# Band gap and mean nearest-neighbour distance of crystals of space group Cm that contain arsenic

PBEsol calculations performed in the unnamed plane-wave code provide the band gap and mean nearest-neighbour distance of the 10 crystals of space group Cm that contain arsenic collected here.

\begin{tabular}{lrr}
\hline
crystal & band gap (eV) & mean nearest-neighbour distance (Å) \\
\hline
Al6As5P & 1.313 & 2.43 \\
Al5In3As8 & 0.861 & 2.48 \\
Ga6As5P & 0.616 & 2.42 \\
Ga2In2AsP3 & 0.586 & 2.42 \\
Al2InB3SbAs5 & 0.262 & 2.20 \\
Ta2Mo2AsP3 & 0.000 & 2.48 \\
Nb4As3P & 0.000 & 2.56 \\
Ga2In2Sb3As & 0.000 & 2.60 \\
AlGaIn2Sb3As & 0.000 & 2.60 \\
In6As5P & 0.000 & 2.61 \\
\hline
\end{tabular}

Down the group, the band gap falls at each step: Al6As5P 1.313 eV, Ga6As5P 0.616 eV, In6As5P 0.000 eV. A larger mean nearest-neighbour distance is, for most entries, accompanied by a smaller band gap. Al6As5P and Al2InB3SbAs5 run counter to this tendency. With 2.43 Å, Al6As5P has a larger mean nearest-neighbour distance than Al2InB3SbAs5 with 2.20 Å, but a larger band gap: 1.313 eV compared with 0.262 eV. Al6As5P and Ga2In2AsP3 have nearly the same mean nearest-neighbour distance (2.43 Å and 2.42 Å) but clearly different band gaps (1.313 eV and 0.586 eV). Averaged over the 4 crystals that contain aluminium, the band gap is 0.609 eV. For the remaining crystals the mean is 0.200 eV. Whether each of these crystals can actually be made is not established by such calculations. Some are known only on paper.